Crystals of space group Imm2 that contain oxygen compared by volume per atom and band gap

We calculated the volume per atom and band gap of 9 crystals of space group Imm2 that contain oxygen with PBEsol, running the calculations in the unnamed plane-wave code. The table gathers the results.

| crystal | volume per atom (Å³) | band gap (eV) |
|---|---|---|
| Ba3In2S3O3 | 22.95 | 0.75 |
| YTaO4 | 21.70 | 4.42 |
| K4HfCO6 | 17.40 | 3.36 |
| NaLaHf2O6 | 13.14 | 4.15 |
| MgZn2O3 | 11.80 | 1.41 |
| Ta2NbWO8 | 11.51 | 0.00 |
| TiTa2NbO8 | 11.38 | 0.00 |
| Hf2Ti4TaNbO16 | 11.26 | 0.00 |
| TaNbVWO8 | 10.93 | 0.00 |

Of all the crystals listed, Ba3In2S3O3 has the largest volume per atom and TaNbVWO8 the smallest volume per atom, with 22.95 Å³ and 10.93 Å³. In this table, volume per atom and band gap tend to move in the same direction, with a larger volume per atom in most cases pairing with a larger band gap. The trend breaks for Ba3In2S3O3 and NaLaHf2O6: Ba3In2S3O3 has a larger volume per atom (22.95 Å³, against 13.14 Å³ for NaLaHf2O6), but the band gap of Ba3In2S3O3 is smaller, at 0.75 eV against 4.15 eV. Averaged over the 4 crystals that contain niobium, the volume per atom is 11.27 Å³, compared with 17.40 Å³ for the remaining crystals.